# Computed volume per atom, Drude plasma energy and product of resistivity and mean free path for a set of crystals of space group Cmcm

Table 1 gives calculated values of volume per atom, Drude plasma energy and product of resistivity and mean free path for 12 crystals of space group Cmcm. The calculations used r2SCAN and were run in the unnamed plane-wave code.

```json
[
  {"crystal": "CaGe", "volume per atom (Å³)": 24.6, "Drude plasma energy (eV)": 2.92, "resistivity × mean free path (×10⁻¹⁶ Ω m²)": 31.495},
  {"crystal": "YGe", "volume per atom (Å³)": 22.7, "Drude plasma energy (eV)": 3.87, "resistivity × mean free path (×10⁻¹⁶ Ω m²)": 18.280},
  {"crystal": "AuSn", "volume per atom (Å³)": 22.1, "Drude plasma energy (eV)": 8.86, "resistivity × mean free path (×10⁻¹⁶ Ω m²)": 8.151},
  {"crystal": "YSi", "volume per atom (Å³)": 21.7, "Drude plasma energy (eV)": 3.80, "resistivity × mean free path (×10⁻¹⁶ Ω m²)": 17.700},
  {"crystal": "ScGe", "volume per atom (Å³)": 19.1, "Drude plasma energy (eV)": 3.98, "resistivity × mean free path (×10⁻¹⁶ Ω m²)": 15.863},
  {"crystal": "InAg2", "volume per atom (Å³)": 18.9, "Drude plasma energy (eV)": 7.94, "resistivity × mean free path (×10⁻¹⁶ Ω m²)": 10.316},
  {"crystal": "ZrSi", "volume per atom (Å³)": 17.6, "Drude plasma energy (eV)": 3.65, "resistivity × mean free path (×10⁻¹⁶ Ω m²)": 23.627},
  {"crystal": "TaGe", "volume per atom (Å³)": 16.7, "Drude plasma energy (eV)": 4.23, "resistivity × mean free path (×10⁻¹⁶ Ω m²)": 13.103},
  {"crystal": "TaSi2", "volume per atom (Å³)": 14.9, "Drude plasma energy (eV)": 4.60, "resistivity × mean free path (×10⁻¹⁶ Ω m²)": 14.142},
  {"crystal": "AlCu2", "volume per atom (Å³)": 12.3, "Drude plasma energy (eV)": 7.84, "resistivity × mean free path (×10⁻¹⁶ Ω m²)": 8.484},
  {"crystal": "Ni2W", "volume per atom (Å³)": 12.1, "Drude plasma energy (eV)": 3.35, "resistivity × mean free path (×10⁻¹⁶ Ω m²)": 16.816},
  {"crystal": "NiCu2", "volume per atom (Å³)": 11.1, "Drude plasma energy (eV)": 5.12, "resistivity × mean free path (×10⁻¹⁶ Ω m²)": 10.645}
]
```

Across the table, the Drude plasma energy is highest for AuSn and lowest for CaGe. The two values are 8.86 eV and 2.92 eV. Crystals with a larger product of resistivity and mean free path tend to have a lower Drude plasma energy. YGe runs against this tendency when compared with Ni2W. Its product of resistivity and mean free path is larger, with 18.280 ×10⁻¹⁶ Ω m² as opposed to 16.816 ×10⁻¹⁶ Ω m². Its Drude plasma energy, however, is higher, with 3.87 eV as opposed to 3.35 eV. Crystals that contain germanium number 4 in this table. Their mean Drude plasma energy is 3.75 eV, compared with 5.64 eV for the others.